I ran rev-vdW-DF2 calculations in Quantum ESPRESSO for 8 crystals that contain chlorine, and the table gives the band gaps that came out of them. For the structures themselves I relied on a prior relaxation with PBE+D3(BJ). Unlike the other columns, the mean atomic mass follows from the formula alone.

```
crystal            mean atomic mass (u)  band gap (eV)
ZrCl4 (P2/c)                      46.60           3.53
SnCl4 (P2/c)                      52.10           2.20
CdCl2 (R-3m)                      61.10           3.26
HfCl4 (P2/c)                      64.06           3.93
Zr2Br3Cl3 (P-62m)                 66.06           0.00
ZrHfBr3Cl3 (P31m)                 76.97           0.00
Hf2Br3Cl3 (P-62m)                 87.88           0.00
TaSbCl (P3m1)                    112.72           0.00
```

A larger band gap usually goes with a lower mean atomic mass here. The tendency does not hold for HfCl4 and SnCl4. The band gap of HfCl4 is 3.93 eV and that of SnCl4 is 2.20 eV, but the mean atomic mass of HfCl4, 64.06 u, is higher than the 52.10 u of SnCl4. If I take the 3 crystals that contain bromine, their band gaps average 0.00 eV. For the rest of the table the average is 2.58 eV.